The table below lists the minimum optical phonon frequency and lattice parameter c of 8 crystals with the wurtzite structure, all calculated with PBE+D3(BJ) in VASP.

```
crystal  min. optical phonon at Γ (cm⁻¹)   c (Å)
InSb                                  25  7.6015
AlSb                                  43  7.1499
GaSb                                  36  7.1317
InAs                                  36  7.0955
HgS                                   21  6.8451
ZnSe                                  50  6.5712
InN                                   82  5.7502
GaN                                  137  5.2084
```

Of the crystals in the table, InSb had the largest lattice parameter c (7.6015 Å) and GaN the smallest lattice parameter c (5.2084 Å). In most cases, a crystal with a larger lattice parameter c showed a lower minimum optical phonon frequency.

Against this tendency, the minimum optical phonon frequency of AlSb (43 cm⁻¹) was higher than that of HgS (21 cm⁻¹), even though AlSb had the larger lattice parameter c (7.1499 Å against 6.8451 Å). The 3 crystals that contain antimony had a mean lattice parameter c of 7.2944 Å. The others had a mean of 6.2941 Å.